**Minimum direct gap and electron affinity of sheets that contain selenium**

Tabulated are calculated minimum direct gap and electron affinity (rSCAN, GPAW) for 7 sheets that contain selenium. The calculations use structures previously relaxed with PBE+D3(BJ).

| crystal | form | minimum direct gap (eV) | electron affinity (eV) |
|---|---|---|---|
| WSe2 | single layer | 1.78 | 3.55 |
| InSe | 2 layers | 1.44 | 4.57 |
| MoTeSe | single layer | 1.46 | 3.76 |
| ZrHfSe4 | 2 layers | 0.61 | 5.23 |
| Sb2Te2Se | single layer | 1.07 | 4.19 |
| ZrTeSe | 2 layers | 0.85 | 5.33 |
| Cu2WSe2S2 | single layer | 1.89 | 4.08 |

A larger minimum direct gap tends to go with a smaller electron affinity. An exception is InSe: its minimum direct gap is larger than that of Sb2Te2Se (1.44 eV against 1.07 eV), yet its electron affinity is larger (4.57 eV against 4.19 eV).